# Computed formation energy, density and volume per atom of selected crystals of space group I4/mmm

This file covers 8 crystals of space group I4/mmm. Their formation energy, density and volume per atom are results of calculations with PBEsol in VASP, not measured values.

\begin{tabular}{lrrr}
\hline
crystal & formation energy (eV/atom) & density (g/cm³) & volume per atom (Å³) \\
\hline
Zr4Sb4C & 0.0357 & 5.33 & 29.9 \\
Cs2FeCl4 & -1.4842 & 3.75 & 29.3 \\
Zn3Te2Se & -0.2220 & 6.85 & 21.4 \\
LiCu2Sb2 & -0.0524 & 6.12 & 20.5 \\
Zn3Sn2As2O2 & -0.5258 & 6.85 & 16.6 \\
NbVGa2Pb4O12 & -1.8560 & 8.98 & 12.1 \\
Mn2FeCoNi10Pd2 & -0.0524 & 9.40 & 11.3 \\
Ti2NbN3 & -1.7032 & 6.55 & 9.7 \\
\hline
\end{tabular}

In general, a higher density is accompanied by a smaller volume per atom, with some exceptions. The tendency does not hold for NbVGa2Pb4O12 and Ti2NbN3. Although the density of NbVGa2Pb4O12 is higher (8.98 g/cm³ compared with 6.55 g/cm³), its volume per atom, 12.1 Å³, is larger than that of Ti2NbN3, 9.7 Å³. Density is the mean atomic mass divided by the volume per atom. For NbVGa2Pb4O12 the first is 65 u and for Ti2NbN3 it is 38 u, and this heavier average mass makes NbVGa2Pb4O12 denser than Ti2NbN3 despite its larger volume per atom. Within the table, the volume per atom is largest for Zr4Sb4C, at 29.9 Å³, and smallest for Ti2NbN3, at 9.7 Å³.